**Computed minimum direct gaps of crystals that contain aluminium**

The values in the table were obtained from LDA (VWN) calculations in FLEUR MaX-R8.1 and cover the minimum direct gaps of 16 crystals that contain aluminium. The geometries came from an earlier relaxation with PBEsol. Unlike the other columns, the mean atomic mass did not come from the calculations. It followed directly from the formula.

```json
[
  {"crystal": "Ga3AlAs4", "structure": "P-4m2", "minimum direct gap (eV)": 0.577, "mean atomic mass (u)": 67},
  {"crystal": "GaAlSb2", "structure": "P-4m2", "minimum direct gap (eV)": 0.457, "mean atomic mass (u)": 85},
  {"crystal": "LaAlO3", "structure": "R-3c", "minimum direct gap (eV)": 3.980, "mean atomic mass (u)": 43},
  {"crystal": "ScAl2InN4", "structure": "R3m", "minimum direct gap (eV)": 2.331, "mean atomic mass (u)": 34},
  {"crystal": "Al2BN3", "structure": "P3m1", "minimum direct gap (eV)": 3.987, "mean atomic mass (u)": 18},
  {"crystal": "LaAlO3", "structure": "Imma", "minimum direct gap (eV)": 3.791, "mean atomic mass (u)": 43},
  {"crystal": "AlB2Sb3", "structure": "Imm2", "minimum direct gap (eV)": 0.476, "mean atomic mass (u)": 69},
  {"crystal": "AlGaCu2O4", "structure": "P-3m1", "minimum direct gap (eV)": 2.133, "mean atomic mass (u)": 36},
  {"crystal": "Sc3Al2InN6", "structure": "P3m1", "minimum direct gap (eV)": 1.278, "mean atomic mass (u)": 32},
  {"crystal": "ZnAl2S4", "structure": "spinel", "minimum direct gap (eV)": 2.328, "mean atomic mass (u)": 35},
  {"crystal": "Al4C3", "structure": "R-3m", "minimum direct gap (eV)": 2.012, "mean atomic mass (u)": 21},
  {"crystal": "AlN", "structure": "NiAs type", "minimum direct gap (eV)": 5.162, "mean atomic mass (u)": 20},
  {"crystal": "GaAlAs2", "structure": "R3m", "minimum direct gap (eV)": 0.695, "mean atomic mass (u)": 62},
  {"crystal": "Al2GaAs2P", "structure": "Imm2", "minimum direct gap (eV)": 1.533, "mean atomic mass (u)": 51},
  {"crystal": "Al2O3", "structure": "C2/m", "minimum direct gap (eV)": 4.858, "mean atomic mass (u)": 20},
  {"crystal": "AlInCu2O4", "structure": "P-3m1", "minimum direct gap (eV)": 1.298, "mean atomic mass (u)": 42}
]
```

Across the table, the mean atomic mass was generally lower for crystals whose minimum direct gap was larger. Against this tendency, LaAlO3 (R-3c) had a larger minimum direct gap than Sc3Al2InN6 (3.980 eV against 1.278 eV) but a mean atomic mass that was higher (43 u against 32 u). The largest minimum direct gap in the table was found for AlN (5.162 eV), the smallest minimum direct gap for GaAlSb2 (0.457 eV). A mean minimum direct gap of 1.079 eV was found for the 5 crystals that contain gallium, and one of 2.864 eV for all others.